Crystals that contain indium: calculated elastic constant C13, elastic constant C44, shear modulus and formation energy

The table contains 8 crystals that contain indium. For each crystal it shows the elastic constant C13, elastic constant C44, shear modulus and formation energy, calculated with PET-OMAD-S in UPET.

| crystal | structure | C13 (GPa) | C44 (GPa) | shear modulus (GPa) | formation energy (eV/atom) |
|---|---|---|---|---|---|
| Sc3InN4 | I4/mmm | 119.4 | 144.7 | 133.05 | −1.4892 |
| YScInN3 | I4mm | 118.9 | 109.7 | 104.47 | −1.2147 |
| AlGa2InP4 | P-42m | 59.2 | 50.8 | 38.35 | −0.3770 |
| InCuSn2P4 | I-4 | 58.7 | 42.2 | 30.99 | −0.1124 |
| Y3Sc2InP6 | P3m1 | 60.9 | 41.3 | 44.20 | −1.3077 |
| In4BSb4As | R3m | 32.8 | 19.5 | 20.81 | 0.1506 |
| Al2InBiAs2 | P3m1 | 34.1 | 19.1 | 19.56 | −0.1451 |
| In2CuSn2 | I4/mmm | 46.2 | 5.3 | 5.60 | 0.0462 |

The highest elastic constant C44 in the table belongs to Sc3InN4 (144.7 GPa), and the lowest to In2CuSn2 (5.3 GPa). The table shows a tendency for the elastic constant C44 to increase with the shear modulus. Some crystals do not fit this tendency.

The tendency does not hold for Y3Sc2InP6 and AlGa2InP4. For Y3Sc2InP6, the shear modulus is 44.20 GPa and the elastic constant C44 is 41.3 GPa. For AlGa2InP4, they are 38.35 GPa and 50.8 GPa. So Y3Sc2InP6 has the higher shear modulus but the lower elastic constant C44. If we take the 3 crystals that contain scandium, their average elastic constant C44 is 98.6 GPa. The remaining crystals average 27.4 GPa.